## Calculated change in volume per atom and distance to the site's neighbours for point defects in crystals that contain boron

I calculated the change in volume per atom and distance to the site's neighbours of 7 point defects in crystals that contain boron with MACE-MPA-0, using MACE 0.3.16, and the values are collected in the table below.

| crystal | crystal structure | defect | change in volume (%) | mean distance to neighbours (Å) |
|---|---|---|---|---|
| B2PN | Cm | 16.7% Zn | 50.8 | 2.3252 |
| YRu3B2 | P6/mmm | 25% P | 4.2 | 2.2817 |
| Ti2ReB2 | P4/mbm | W-doped, cell of 30 atoms | 0.6 | 2.6160 |
| FeBO3 | R-3c | Mg-doped, cell of 40 atoms | 0.1 | 2.1179 |
| Fe2B | I4/mcm | C-doped, cell of 24 atoms | -0.6 | 2.1547 |
| MoB2 | P6_3/mmc | 3.12% C | -0.7 | 1.7179 |
| LaB6 | Pm-3m | Zr-doped, cell of 28 atoms | -0.8 | 3.1250 |

As far as I can tell, knowing the change in volume per atom of a crystal in this set tells you little about its distance to the site's neighbours. The spread in distance to the site's neighbours is set by Zr-doped LaB6, at 3.1250 Å, and MoB2 with 3.12% C, at 1.7179 Å.